## Density and volume per atom of crystals of space group I4mm from calculation

For 9 crystals of space group I4mm, the density and volume per atom given below were calculated with MACE-MPA-0 using MACE 0.3.16. The mean atomic mass needs no calculation beyond the formula itself.

| crystal | density (g/cm³) | volume per atom (Å³) | mean atomic mass (u) |
|---|---|---|---|
| Sr4Bi3Sb4P | 5.9 | 34.92 | 124.6 |
| GePb3O4 | 7.6 | 20.72 | 94.8 |
| LaCeTeO2 | 6.7 | 21.72 | 87.7 |
| LaNi2SiSn | 7.1 | 18.80 | 80.6 |
| AlBiTeO2 | 7.0 | 18.72 | 79.1 |
| SrCdOsO4 | 7.9 | 13.69 | 64.9 |
| Y2Sc2InN5 | 5.7 | 13.24 | 45.3 |
| Sc4GaIn2N7 | 5.8 | 11.74 | 41.2 |
| LaMgScO4 | 5.1 | 12.63 | 38.9 |

- A larger volume per atom tends to go with a higher mean atomic mass in this table.
- For LaCeTeO2 and GePb3O4, the volume per atom is 21.72 Å³ and 20.72 Å³, and the mean atomic mass is 87.7 u and 94.8 u. Here the crystal with the larger volume per atom has the lower mean atomic mass, against the tendency.
- Sr4Bi3Sb4P has the largest volume per atom in the table, 34.92 Å³, and Sc4GaIn2N7 the smallest, 11.74 Å³.
- A mean volume per atom of 12.54 Å³ holds for the 3 crystals that contain scandium, against 21.43 Å³ for the rest.